### Table of change in volume per atom, gap between filled and empty levels, maximum atomic spin moment and distance to the site's neighbours for point defects in crystals that contain oxygen

Calculations with PBEsol in the unnamed code gave the change in volume per atom, gap between filled and empty levels, maximum atomic spin moment and distance to the site's neighbours shown here for 6 point defects in crystals that contain oxygen.

| crystal | crystal structure | defect | change in volume (%) | gap between filled and empty levels (eV) | max. spin moment of an atom (μB) | mean distance to neighbours (Å) |
|---|---|---|---|---|---|---|
| Ta2O5 | C2/c | 12.5% Ir | -0.8 | 0.00 | 0.804 | 1.9546 |
| Ta3NbN4O4 | Cm | 25% C | 1.9 | 0.00 | 0.322 | 2.0014 |
| V2O5 | Pmmn | As-doped, cell of 28 atoms | 0.9 | 0.00 | 0.890 | 1.7484 |
| HfTiO4 | P2/c | 25% Bi | 5.8 | 0.04 | 0.125 | 2.1843 |
| Ni2SiO4 | spinel | F-doped, cell of 28 atoms | 1.9 | 0.07 | 1.586 | 1.6079 |
| Li2O | Pnma | 6.25% P | 7.5 | 0.36 | 0.364 | 2.3291 |

Crystals with a larger distance to the site's neighbours tend to have a smaller maximum atomic spin moment. The tendency does not hold in every case. Compare Li2O with 6.25% P and Ta3NbN4O4 with 25% C: the former has the larger distance to the site's neighbours (2.3291 Å against 2.0014 Å), but its maximum atomic spin moment is larger (0.364 μB against 0.322 μB). The largest distance to the site's neighbours in the table belongs to Li2O with 6.25% P (2.3291 Å), the smallest distance to the site's neighbours to F-doped Ni2SiO4 (1.6079 Å).